The table lists the electron affinity, ionisation energy and minimum direct gap of 9 films that contain oxygen, calculated with optB88-vdW in CP2K.

```
crystal       crystal structure    film  electron affinity (eV)  ionisation energy (eV)  minimum direct gap (eV)
CdO(110)            zinc blende   5.5 Å                     5.0                     5.8                    0.773
HfSnO4(100)                Cmmm  16.9 Å                     6.5                     7.7                    1.206
Li2O(010)                  Pnma   9.3 Å                     1.5                     3.9                    2.359
ZnWO4(001)                 P2/c   7.4 Å                     5.2                     8.0                    2.864
LaCO(010)                  C2/m   5.9 Å                     1.7                     4.5                    2.911
Ta2O5(110)                 Cmmm   3.7 Å                     4.1                     7.0                    2.921
ZrO2(100)              P4_2/nmc   7.2 Å                     2.9                     6.3                    3.459
GeO2(0001)               P3_221   9.5 Å                     5.1                     8.4                    3.522
LiNbO3(0001)                R-3  14.2 Å                     3.1                     7.0                    3.851
```

The values of ionisation energy span from 8.4 eV for GeO2(0001) down to 3.9 eV for Li2O(010). Most crystals with a higher ionisation energy also show a larger electron affinity. The tendency does not hold for GeO2(0001) and HfSnO4(100). Although GeO2(0001) has a higher ionisation energy, 8.4 eV against 7.7 eV, its electron affinity of 5.1 eV is smaller than the 6.5 eV of HfSnO4(100).